Mean nearest-neighbour distance and shear modulus in a set of crystals of three elements

To get a feel for how such data can be read, we start from a table of 11 crystals of three elements. Their mean nearest-neighbour distance and shear modulus were calculated with PET-OMAD-S in UPET.

| crystal | structure | mean nearest-neighbour distance (Å) | shear modulus (GPa) |
|---|---|---|---|
| Re2SiGe | P2_1 | 2.4270 | 98 |
| MgCd7Si4 | P-43m | 2.7477 | 18 |
| AlB5Sb6 | P3m1 | 2.2926 | 50 |
| Ca2CdSb | Amm2 | 3.0878 | 22 |
| Ga4In3Sb7 | R3m | 2.6915 | 22 |
| Na3LiI4 | P-43m | 2.8749 | 2 |
| LiInS2 | I-42d | 2.4288 | 16 |
| MoSiC2 | Ima2 | 1.9183 | 76 |
| La2WS6 | R-3 | 2.4780 | 11 |
| Zn2Al5Cu3 | Cm | 2.4800 | 33 |
| Si2GeSn | P-4m2 | 2.4664 | 36 |

Of all the crystals listed, Re2SiGe has the highest shear modulus (98 GPa) and Na3LiI4 the lowest (2 GPa). There is a clear inverse trend between the shear modulus and the mean nearest-neighbour distance. On the whole, the crystals with a higher shear modulus show a smaller mean nearest-neighbour distance. An exception can be found in Ca2CdSb and La2WS6. With 22 GPa, Ca2CdSb has a higher shear modulus than La2WS6 with 11 GPa, yet its mean nearest-neighbour distance (3.0878 Å) is larger than the mean nearest-neighbour distance of La2WS6 (2.4780 Å). It can also help to split the table into groups. The 4 crystals that contain silicon have a mean shear modulus of 57 GPa, while the rest have a mean of 22 GPa.